Table of calculated ionisation energy, band gap and electron affinity: films with (100) faces

For 19 films with (100) faces, the ionisation energy, band gap and electron affinity were calculated with PBE+D3, using CP2K 2026.2. The results are given in the table below. All calculations used structures that had been relaxed beforehand with PBE.

```
crystal           crystal structure    film  ionisation energy (eV)  band gap (eV)  electron affinity (eV)
CsLiBr2(100)                 P4/nmm  10.5 Å                   6.026            4.2                   1.845
CaH2(100)                      Pnma  14.8 Å                   5.617            3.2                   2.411
Si2CN4(100)                    Aea2  13.8 Å                   6.766            3.7                   3.050
Mg5CdO6(100)                   C2/m  13.9 Å                   4.537            1.0                   3.514
CuBiSeO(100)                 P4/nmm   4.0 Å                   3.995            0.4                   3.579
MgZnO2(100)                  Pmn2_1   5.0 Å                   5.761            2.2                   3.595
MgSnO2(100)                  P4/nmm   6.2 Å                   5.517            1.8                   3.722
Al2Ga2InSb5(100)               Imm2   4.5 Å                   4.909            1.2                   3.729
GaIn2Sb3(100)                 I-4m2   4.6 Å                   4.715            0.8                   3.954
Na2BiSbO4(100)                   C2  14.7 Å                   5.489            1.5                   4.007
Ga2In3P5(100)                 I-4m2   4.1 Å                   5.477            1.4                   4.065
Mg3Zn2O5(100)                  C2/m   8.7 Å                   4.243            0.0                   4.103
GaIn4As3P2(100)                Imm2   6.4 Å                   4.998            0.5                   4.541
CuAgAs2S2(100)               Pmn2_1   3.9 Å                   5.152            0.3                   4.803
InHO2(100)                   Pmn2_1  10.0 Å                   6.487            1.5                   4.978
SnSiO4(100)                 P-42_1m   9.1 Å                   7.466            1.8                   5.702
SnCO4(100)                      I-4   7.3 Å                   8.093            2.3                   5.757
GeO2(100)                      Pbcn   6.6 Å                   8.362            1.8                   6.520
SnO2(100)                      I4/m  16.2 Å                   7.467            0.6                   6.889
```

In most cases, a larger band gap goes together with a higher ionisation energy. Compare MgSnO2(100) and SnO2(100): the band gap is larger for MgSnO2(100) (1.8 eV as opposed to 0.6 eV), yet the ionisation energy of MgSnO2(100) is lower, at 5.517 eV against 7.467 eV.